The density of states near the Fermi level and work function below were calculated for 10 films with (11-20) faces with WC, using GPAW 26.7.0. The structures were relaxed beforehand with PBE, a different method.

```json
[
  {"crystal": "Y3Ga4Pb2(11-20)", "crystal structure": "–", "film": "13 Å, Pb at the surface", "DOS within 0.2 eV of the Fermi level (states/eV per atom)": 0.48, "work function (eV)": 4.019},
  {"crystal": "TaNbC2(11-20)", "crystal structure": "P-6m2", "film": "7.4 Å", "DOS within 0.2 eV of the Fermi level (states/eV per atom)": 0.54, "work function (eV)": 4.146},
  {"crystal": "Y3Ga4Si2(11-20)", "crystal structure": "–", "film": "13 Å, Si at the surface", "DOS within 0.2 eV of the Fermi level (states/eV per atom)": 0.48, "work function (eV)": 4.100},
  {"crystal": "WSiC2(11-20)", "crystal structure": "R3m", "film": "9.3 Å", "DOS within 0.2 eV of the Fermi level (states/eV per atom)": 0.40, "work function (eV)": 4.690},
  {"crystal": "Li2Y3Ga4(11-20)", "crystal structure": "–", "film": "13 Å, Li at the surface", "DOS within 0.2 eV of the Fermi level (states/eV per atom)": 0.80, "work function (eV)": 3.581},
  {"crystal": "AlInSbAs(11-20)", "crystal structure": "R3m", "film": "7.9 Å", "DOS within 0.2 eV of the Fermi level (states/eV per atom)": 0.27, "work function (eV)": 3.953},
  {"crystal": "CoPtO2(11-20)", "crystal structure": "R-3m", "film": "8.6 Å", "DOS within 0.2 eV of the Fermi level (states/eV per atom)": 0.55, "work function (eV)": 4.694},
  {"crystal": "YGa2(11-20)", "crystal structure": "–", "film": "13 Å, Ga at the surface", "DOS within 0.2 eV of the Fermi level (states/eV per atom)": 0.64, "work function (eV)": 4.287},
  {"crystal": "Fe2TeSe(11-20)", "crystal structure": "P-6m2", "film": "8.0 Å", "DOS within 0.2 eV of the Fermi level (states/eV per atom)": 1.55, "work function (eV)": 4.897},
  {"crystal": "SnGeSiC(11-20)", "crystal structure": "R3m", "film": "9.4 Å", "DOS within 0.2 eV of the Fermi level (states/eV per atom)": 0.33, "work function (eV)": 4.543}
]
```

At 4.897 eV, the work function of Fe2TeSe(11-20) is the largest in the table. At 3.581 eV, that of Li2Y3Ga4(11-20) is the smallest. The work function says little about the density of states near the Fermi level in this set of crystals. The 4 crystals that contain yttrium have a mean work function of 3.997 eV, the others one of 4.487 eV.